## Crystals of space group P6_3mc that contain sulfur: minimum direct gaps

The table below lists the calculated minimum direct gaps of 9 crystals of space group P6_3mc that contain sulfur, obtained with HSE06@PBE in GPAW 26.7.0. Before these calculations, all structures were relaxed with a different method, PBEsol. Keep in mind that the mean atomic mass follows from the formula alone.

```
crystal  minimum direct gap (eV)  mean atomic mass (u)
Cd4HgS5                     1.57                  81.1
Cd2SeS                      1.58                  84.0
ZnPbS2                      1.63                  84.2
MgHgS2                      1.73                  72.3
CdS                         2.06                  72.2
CdZnS2                      2.43                  60.5
Zn2SeS                      2.63                  60.4
K6ZnS4                      3.05                  38.9
MgS                         4.50                  28.2
```

Of all entries, MgS shows the largest minimum direct gap (4.50 eV), while Cd4HgS5 shows the smallest (1.57 eV). Mean atomic mass and minimum direct gap tend to move in opposite directions here, a higher mean atomic mass mostly coming with a smaller minimum direct gap. Compare ZnPbS2 with Cd4HgS5. With 84.2 u against 81.1 u, ZnPbS2 has the higher mean atomic mass, and still its minimum direct gap is larger: 1.63 eV against 1.57 eV.